For 7 point defects in crystals that contain germanium, the distance to the site's neighbours and density of states near the Fermi level were calculated with r2SCAN, using VASP 6.6.1, and the results are collected in the following table.

```json
[
  {"crystal": "Hf2Ge", "crystal structure": "I4/mcm", "defect": "25% Zr", "mean distance to neighbours (Å)": 3.2114, "DOS within 0.4 eV of the Fermi level (states/eV per atom)": 0.4},
  {"crystal": "HfTiSi3Ge", "crystal structure": "C2", "defect": "25% Sb", "mean distance to neighbours (Å)": 2.8371, "DOS within 0.4 eV of the Fermi level (states/eV per atom)": 0.3},
  {"crystal": "TiSiGe", "crystal structure": "Fdd2", "defect": "25% Zr", "mean distance to neighbours (Å)": 2.8096, "DOS within 0.4 eV of the Fermi level (states/eV per atom)": 0.3},
  {"crystal": "Pd2Pt2Si3Ge", "crystal structure": "Pm", "defect": "25% Au", "mean distance to neighbours (Å)": 2.7572, "DOS within 0.4 eV of the Fermi level (states/eV per atom)": 0.3},
  {"crystal": "SiGeSn", "crystal structure": "Pmm2", "defect": "12.5% In", "mean distance to neighbours (Å)": 2.7012, "DOS within 0.4 eV of the Fermi level (states/eV per atom)": 0.1},
  {"crystal": "Ge3Sn", "crystal structure": "R3m", "defect": "4.76% P", "mean distance to neighbours (Å)": 2.4748, "DOS within 0.4 eV of the Fermi level (states/eV per atom)": 0.2},
  {"crystal": "Si5Ge2SnC2", "crystal structure": "R3m", "defect": "16.7% B", "mean distance to neighbours (Å)": 2.1491, "DOS within 0.4 eV of the Fermi level (states/eV per atom)": 0.1}
]
```

The distance to the site's neighbours and the density of states near the Fermi level are seen to rise together in most cases, so that crystals with a larger distance to the site's neighbours tend to show a higher density of states near the Fermi level. If SiGeSn with 12.5% In is compared with Ge3Sn with 4.76% P, the tendency is seen to be reversed. The distance to the site's neighbours of SiGeSn with 12.5% In (2.7012 Å) is larger than that of Ge3Sn with 4.76% P (2.4748 Å), whereas its density of states near the Fermi level (0.1 states/eV per atom) is lower than that of Ge3Sn with 4.76% P (0.2 states/eV per atom). A mean distance to the site's neighbours of 2.4417 Å is obtained for the 3 crystals that contain tin, and one of 2.9038 Å for the rest.